For 10 crystals that contain lithium, band gaps were calculated with vdW-DF-cx in SIESTA and are tabulated below. All crystal structures had been relaxed with r2SCAN prior to these calculations. The column of mean atomic mass follows directly from each formula.

| crystal | structure | mean atomic mass (u) | band gap (eV) |
|---|---|---|---|
| LiSbS3 | R3c | 45 | 0.508 |
| BaLi2GeS4 | I-42m | 44 | 2.192 |
| LiTaS3 | R3c | 57 | 0.919 |
| LiNbS3 | R3c | 39 | 0.834 |
| BaLi2Ta2O7 | I4/mmm | 52 | 2.116 |
| LiCu7O4 | C2/m | 43 | 0.866 |
| Li5In3O4 | P2 | 37 | 0.000 |
| LiZr2AlO6 | Pmm2 | 31 | 2.200 |
| CsLiMoS4 | F-43m | 52 | 1.534 |
| LiCr3O8 | Pnnm | 24 | 0.639 |

No clear trend links the mean atomic mass to the band gap for these crystals. The band gap ranges from 0.000 eV for Li5In3O4 to 2.200 eV for LiZr2AlO6.